The table lists 12 crystals of two elements with their volume per atom, transverse speed of sound and Young's modulus. All values were calculated with HSE06 in the unnamed code.

| crystal | structure | volume per atom (Å³) | transverse speed of sound (km/s) | Young's modulus (GPa) |
|---|---|---|---|---|
| NiSi2 | fluorite | 13.012 | 3.293 | 143.17 |
| TiRh7 | Fm-3m | 13.602 | 3.811 | 424.30 |
| MoP | NiAs type | 14.108 | 4.752 | 411.89 |
| Na3P | ReO3 type | 41.089 | 2.629 | 18.04 |
| Rb2O | antifluorite | 25.901 | 1.522 | 24.86 |
| PtGe2 | Pnnm | 17.521 | 2.450 | 166.91 |
| MoC | NiAs type | 10.225 | 5.072 | 565.15 |
| Mo3Ge | Pm-3n | 14.808 | 3.715 | 356.55 |
| NiGe2 | fluorite | 15.270 | 2.206 | 98.21 |
| CdS | rock salt | 20.271 | 2.524 | 97.89 |
| MoP2 | Cmc2_1 | 14.394 | 4.940 | 355.02 |
| TiO2 | Fd-3m | 23.924 | 3.236 | 54.65 |

Crystals with a higher Young's modulus tend to have a higher transverse speed of sound as well. The rule is not strict. Compare PtGe2 and TiO2. The Young's modulus of PtGe2 is higher, at 166.91 GPa against 54.65 GPa. Yet its transverse speed of sound is lower: 2.450 km/s against 3.236 km/s.